## Net spin moment per atom and density of crystals that contain cadmium

The net spin moment per atom and density given here for 9 crystals that contain cadmium were obtained by calculation, using PBEsol as implemented in VASP.

\begin{tabular}{lrrr}
\hline
crystal & structure & net moment per atom (μB) & density (g/cm³) \\
\hline
EuInCdPd & F-43m & 1.721 & 9.32 \\
MnCdTe2 & R3m & 1.251 & 5.44 \\
MnCdTe2 & Pmn2\_1 & 1.250 & 5.44 \\
Mn2ZnCdTe4 & Cm & 1.250 & 5.40 \\
MnCd2Te2Se & Imm2 & 0.833 & 5.53 \\
MgMnCdO3 & P3m1 & 0.814 & 4.84 \\
Cd2Co & Fddd & 0.360 & 9.19 \\
Cd5CoO6 & P3m1 & 0.261 & 6.44 \\
MnCd3 & P4/mmm & 0.000 & 8.83 \\
\hline
\end{tabular}

EuInCdPd has the largest net spin moment per atom in this set, 1.721 μB, while MnCd3 has the smallest, 0.000 μB. Knowing the density of a crystal in this set does not tell you much about its net spin moment per atom. Among the crystals, 4 contain tellurium. Their mean net spin moment per atom is 1.146 μB, compared with 0.631 μB for the others.